The table below lists 8 crystals of space group P4/mmm with their Young's modulus and bulk modulus. All of these values come from PBEsol calculations run in VASP.

```
crystal    Young's modulus (GPa)  bulk modulus (GPa)
Na2IBr                        26                19.3
CaMgO2                       227               131.1
BaNbPO2                      184               133.0
Sc2GaInN4                    316               199.6
YTiN2                        375               213.7
Al3RhIr2                     305               236.6
Ta2WMo3                      300               265.3
TiNbRu6                      339               286.3
```

If you sort by bulk modulus, the Young's modulus tends to climb along with it. It is a tendency, not a strict rule. Not every pair fits. For Ta2WMo3 the bulk modulus is 265.3 GPa and for Sc2GaInN4 it is 199.6 GPa, so Ta2WMo3 is ahead there. Its Young's modulus, however, is lower: 300 GPa for Ta2WMo3, 316 GPa for Sc2GaInN4.